## Calculated mean nearest-neighbour distance, density and formation energy for crystals of space group Ama2 that contain tellurium

The numbers below are calculated, not measured. They give mean nearest-neighbour distance, density and formation energy for 16 crystals of space group Ama2 that contain tellurium, from r2SCAN runs in VASP. The mean atomic mass is not a result of the runs. It comes from the formula.

```
crystal       mean nearest-neighbour distance (Å)  mean atomic mass (u)  density (g/cm³)  formation energy (eV/atom)
BaMgTe2O7                                   1.989                 48.08            5.653                     -2.0255
Ga4TeSeS2                                   2.561                 68.70            4.750                     -0.4276
AlCuTe2                                     2.574                 86.43            5.228                     -0.3904
Zn2AlCuTe4                                  2.585                 91.46            5.420                     -0.4848
Cu2HgGeTe4                                  2.593                113.84            6.525                     -0.0953
CdCu2SiTe4                                  2.597                 97.25            5.743                     -0.2053
Cu2HgSiTe4                                  2.597                108.27            6.393                     -0.1220
Al2CuAgTe4                                  2.600                 91.97            5.218                     -0.3621
Ag2HgGeTe3Se                                2.611                118.84            6.401                     -0.1457
ZnCuAgSnTe4                                 2.620                108.24            5.921                     -0.2411
Cu2HgSnTe4                                  2.644                119.60            6.564                     -0.1785
CdCu2SnTe4                                  2.647                108.58            5.963                     -0.2639
CdAg2SiTe4                                  2.650                108.33            5.657                     -0.1163
MgAg2SnTe4                                  2.774                108.64            5.368                     -0.3837
In2CdTe4                                    2.801                121.78            5.541                     -0.4928
In2HgTe4                                    2.805                134.38            6.127                     -0.3928
```

Mean nearest-neighbour distance and mean atomic mass tend to go together. Where the mean nearest-neighbour distance is larger, the mean atomic mass is usually higher too. Cu2HgGeTe4 and ZnCuAgSnTe4 are a counterexample. With 2.620 Å against 2.593 Å, ZnCuAgSnTe4 has the larger mean nearest-neighbour distance. But its mean atomic mass is lower: 108.24 u, against 113.84 u for Cu2HgGeTe4.